**The formation energies of crystals that contain molybdenum**

I computed the formation energies for 10 crystals that contain molybdenum with PBE+D3(BJ), using VASP, and collect the results in the following table. The mean atomic mass comes straight from the formula. It is not an output of the calculations.

| crystal | mean atomic mass (u) | formation energy (eV/atom) |
|---|---|---|
| Nb3MoS8 (Cm) | 52.60 | -1.128 |
| WMoSe4 (Cc) | 99.28 | -0.616 |
| WMoAs2I2 (Pm) | 113.91 | -0.002 |
| Mo2SeS3 (P-6m2) | 61.18 | -0.917 |
| WMo2Se3S3 (Cm) | 78.76 | -0.815 |
| ZrW2MoSe8 (P-6m2) | 98.89 | -0.690 |
| YMoSe3 (P3m1) | 84.35 | -0.773 |
| VMo3SeS7 (Cm) | 53.52 | -0.955 |
| Mo2Sn2Se7S (P3m1) | 84.51 | -0.307 |
| NbMo3Se7S (P3m1) | 80.47 | -0.747 |

There is a trend here. As the mean atomic mass goes up, the formation energy tends to go up too. Expect some exceptions. Not every pair follows the trend. For WMoSe4 the mean atomic mass is 99.28 u and the formation energy is -0.616 eV/atom. For Mo2Sn2Se7S they are 84.51 u and -0.307 eV/atom. So WMoSe4 has the higher mean atomic mass, but its formation energy is lower.

The mean atomic mass of YMoSe3 is 84.35 u. That of Mo2Sn2Se7S is 84.51 u, almost the same. The formation energy values are -0.773 eV/atom and -0.307 eV/atom. These differ clearly. Compare two groups. Group one: the 6 crystals that contain sulfur, with a mean formation energy of -0.811 eV/atom. Group two: the rest, with -0.520 eV/atom. Which crystal has the highest formation energy? It is WMoAs2I2, at -0.002 eV/atom. The lowest belongs to Nb3MoS8, at -1.128 eV/atom.